# Calculated bulk modulus and Debye temperature of crystals that contain oxygen

For 14 crystals that contain oxygen, the bulk modulus and Debye temperature come from calculations with SevenNet-0 in SevenNet. The table collects them. The formula alone gives the mean atomic mass. No calculation was needed for it.

| crystal | structure | mean atomic mass (u) | bulk modulus (GPa) | elastic Debye temperature (K) |
|---|---|---|---|---|
| TiZnO3 | R-3c | 32.2 | 200.9 | 618 |
| NbSb2O7F | Cmmm | 42.5 | 191.2 | 605 |
| Ca2HfRuO6 | C2/m | 45.6 | 158.7 | 461 |
| La2LuAlO6 | C2/m | 57.6 | 155.1 | 388 |
| ScInSi2O7 | C2/m | 29.8 | 149.9 | 563 |
| GdLuO3 | P3m1 | 76.0 | 144.8 | 264 |
| Mg3Zn4CdO8 | Pm | 35.9 | 119.8 | 415 |
| Hf5As5O2 | C2/m | 108.3 | 119.8 | 204 |
| ZrSiO4 | F-43m | 30.6 | 107.4 | 354 |
| Al2BBiO6 | C2 | 37.0 | 82.5 | 394 |
| Li2Pt4BiAsO8 | P4mm | 75.4 | 74.0 | 223 |
| NaCu3O2 | R-3m | 40.9 | 69.1 | 121 |
| Ba6SnPbO2 | Fm-3m | 118.2 | 42.2 | 171 |
| Rb2Al2BiSbO7 | P3m1 | 51.4 | 39.3 | 238 |

At the top of the range in Debye temperature is TiZnO3, with 618 K. At the bottom is NaCu3O2, with 121 K. As a tendency, the bulk modulus is higher in crystals whose Debye temperature is higher. Compare Al2BBiO6 with GdLuO3. The Debye temperature is 394 K for Al2BBiO6 and 264 K for GdLuO3. The bulk modulus is 82.5 GPa for Al2BBiO6 and 144.8 GPa for GdLuO3, so it is lower for the crystal with the higher Debye temperature. La2LuAlO6 and Al2BBiO6 are close in Debye temperature, at 388 K and 394 K. In bulk modulus they are far apart, at 155.1 GPa and 82.5 GPa.